The table below lists the lattice parameter c and elastic constant C11 of 8 crystals with the wurtzite structure. All values were calculated with WC in GPAW.

| crystal | c (Å) | C11 (GPa) |
|---|---|---|
| GaP | 6.3669 | 159.6 |
| GaAs | 6.6079 | 131.2 |
| AlAs | 6.5902 | 128.6 |
| InP | 6.8009 | 114.1 |
| InAs | 7.0504 | 93.7 |
| ZnTe | 7.0318 | 85.2 |
| CdTe | 7.4975 | 61.5 |
| HgTe | 7.5515 | 60.5 |

Of all the crystals in the table, GaP has the highest elastic constant C11, 159.6 GPa, and HgTe has the lowest, 60.5 GPa. As a general tendency, the elastic constant C11 is lower where the lattice parameter c is larger. Here is one case that does not fit: the lattice parameter c is 6.6079 Å for GaAs and 6.5902 Å for AlAs, while the elastic constant C11 is 131.2 GPa for GaAs and 128.6 GPa for AlAs, so GaAs has the higher elastic constant C11 of the two. Look at the series ZnTe 85.2 GPa, CdTe 61.5 GPa, HgTe 60.5 GPa. Only one element is swapped, each time for the next one down its group, and the elastic constant C11 goes down every time.